### Band gap and density of crystals of space group R3m that contain phosphorus

Here we report the band gap and density for 6 crystals of space group R3m that contain phosphorus, all calculated with LDA using SIESTA. These results describe crystals that may or may not be made in practice, and some of them exist only on paper.

| crystal | band gap (eV) | density (g/cm³) |
|---|---|---|
| Ga2SbP | 0.0 | 5.06 |
| AgBiPI | 0.0 | 7.79 |
| In4As3P | 0.0 | 5.46 |
| TlBAsP | 0.0 | 6.82 |
| CuBiPI | 0.0 | 7.45 |
| AuBiPI | 0.0 | 8.82 |

Knowing the density of a crystal here tells little about its band gap. The table's highest density belongs to AuBiPI (8.82 g/cm³), its lowest to Ga2SbP (5.06 g/cm³).